Each row of the table is one of 8 crystals of three elements, with its elastic constant C11, minimum optical phonon frequency and bulk modulus as obtained from MACE-MPA-0 calculations in MACE 0.3.16.

| crystal | structure | C11 (GPa) | min. optical phonon at Γ (cm⁻¹) | bulk modulus (GPa) |
|---|---|---|---|---|
| MoTeO6 | P4mm | 297 | -99 | 148.9 |
| Al2Ga2Fe7 | P-6m2 | 236 | -88 | 132.3 |
| Nb2CuRu | P4/mmm | 224 | 67 | 146.6 |
| Al2PN | P3m1 | 175 | 162 | 118.0 |
| Ti3AlNi4 | Im-3m | 147 | -65 | 141.7 |
| Zn2HgO3 | P3m1 | 145 | 25 | 104.6 |
| Sc2TeO6 | R-3 | 100 | 164 | 43.7 |
| TaSi3Ge4 | P-4m2 | 98 | 45 | 66.9 |

As a general tendency, the bulk modulus and the elastic constant C11 rise together: crystals whose bulk modulus is higher usually have a higher elastic constant C11. This does not hold for Nb2CuRu and Al2Ga2Fe7. Although Nb2CuRu has the higher bulk modulus of the two (146.6 GPa against 132.3 GPa), its elastic constant C11 is lower, at 224 GPa against 236 GPa.

The phonon table lists imaginary frequencies as negative numbers. Any negative value therefore indicates that the structure, as it stands, is not stable.